The density of states near the Fermi level and net spin moment per atom of crystals that contain oxygen

Here we compare 15 crystals that contain oxygen by their density of states near the Fermi level and net spin moment per atom. The values are not measured but calculated, with PBE in SIESTA 5.4.2. Note the difference in kind: the mean atomic mass comes from the formula, not from the calculations.

| crystal | DOS within 0.2 eV of the Fermi level (states/eV per atom) | net moment per atom (μB) | mean atomic mass (u) |
|---|---|---|---|
| ScTiSb2O6 (Pmm2) | 0.3 | 0.04 | 43.23 |
| KHf2TiO6 (Fm-3m) | 0.4 | 0.10 | 53.99 |
| SrMgVO4 (I4mm) | 0.3 | 0.12 | 32.41 |
| TiTaO4 (Cmmm) | 0.5 | 0.12 | 48.80 |
| CsYV2O6 (P4/mmm) | 0.4 | 0.19 | 41.97 |
| ScRu2BiO6 (R3) | 0.5 | 0.20 | 55.21 |
| ScTiO3 (R-3c) | 0.4 | 0.20 | 28.16 |
| Ca2RuSnO6 (I4/m) | 0.5 | 0.20 | 39.59 |
| LaCoO3 (Imma) | 0.8 | 0.31 | 49.17 |
| Ca2FeSbO6 (P4/mmm) | 0.2 | 0.43 | 35.38 |
| SrZrFe2O6 (P4/mmm) | 0.5 | 0.55 | 38.65 |
| Sr2MnCoO6 (P4/mmm) | 0.6 | 0.56 | 38.51 |
| SrFe2SnO6 (P4/mmm) | 0.3 | 0.70 | 41.40 |
| CdCoO2 (P-4m2) | 0.5 | 0.76 | 50.84 |
| MnBiO3 (R3m) | 0.1 | 0.80 | 62.38 |

Looking down the column for net spin moment per atom, we find the largest value for MnBiO3 (0.80 μB) and the smallest for ScTiSb2O6 (0.04 μB). There is no obvious connection here between mean atomic mass and net spin moment per atom.

The mean net spin moment per atom is 0.12 μB for the 4 crystals that contain titanium and 0.44 μB for the rest of the table. CsYV2O6 and SrFe2SnO6 have nearly the same mean atomic mass (41.97 u and 41.40 u), but clearly different net spin moment per atom (0.19 μB and 0.70 μB).